Below you'll find mean nearest-neighbour distance, bulk modulus and formation energy of 11 crystals that contain lead, as calculated with PBEsol in the unnamed code. Unlike the other columns, the mean atomic mass follows from the formula alone.

\begin{tabular}{lrrrrr}
\hline
crystal & structure & mean nearest-neighbour distance (Å) & mean atomic mass (u) & bulk modulus (GPa) & formation energy (eV/atom) \\
\hline
Ru4Si3Pb & R3 & 2.4422 & 87.0 & 193.63 & -0.259 \\
Si3Ge2PbC6 & P31m & 1.9331 & 42.4 & 185.65 & 0.311 \\
Pb2TeSe & Pmmm & 3.0902 & 155.2 & 48.85 & -0.441 \\
SnPb2Se3 & P-3m1 & 3.0081 & 128.3 & 55.52 & -0.508 \\
BaZr2PbO6 & Fm-3m & 2.2530 & 62.3 & 166.20 & -2.932 \\
Cd3PbTe4 & Pm-3m & 3.0559 & 131.9 & 52.19 & -0.262 \\
Ba2TiPbO6 & Fm-3m & 2.1688 & 62.6 & 147.74 & -2.493 \\
Pb2SeS & R-3m & 2.9819 & 131.4 & 56.70 & -0.549 \\
HfTiPb2O6 & Fm-3m & 2.1410 & 73.7 & 183.56 & -2.451 \\
Cs3RbPb4Br12 & Pm & 3.0800 & 113.6 & 15.29 & -1.421 \\
SiGePb6O2 & P4/mmm & 2.6647 & 137.6 & 63.22 & -0.125 \\
\hline
\end{tabular}

The highest bulk modulus in the table belongs to Ru4Si3Pb at 193.63 GPa, and the lowest to Cs3RbPb4Br12 at 15.29 GPa. There is a tendency for bulk modulus and mean nearest-neighbour distance to move in opposite directions: where the bulk modulus is higher, the mean nearest-neighbour distance is usually smaller. Not every crystal follows the trend. For Ru4Si3Pb the bulk modulus is 193.63 GPa, higher than the 147.74 GPa of Ba2TiPbO6, and still its mean nearest-neighbour distance (2.4422 Å) is larger than that of Ba2TiPbO6 (2.1688 Å). Mean bulk modulus: 53.69 GPa for the 3 crystals that contain selenium, 125.94 GPa for all the others. Some of the crystals listed exist only on paper, and calculations of this kind do not settle whether all of them can be made.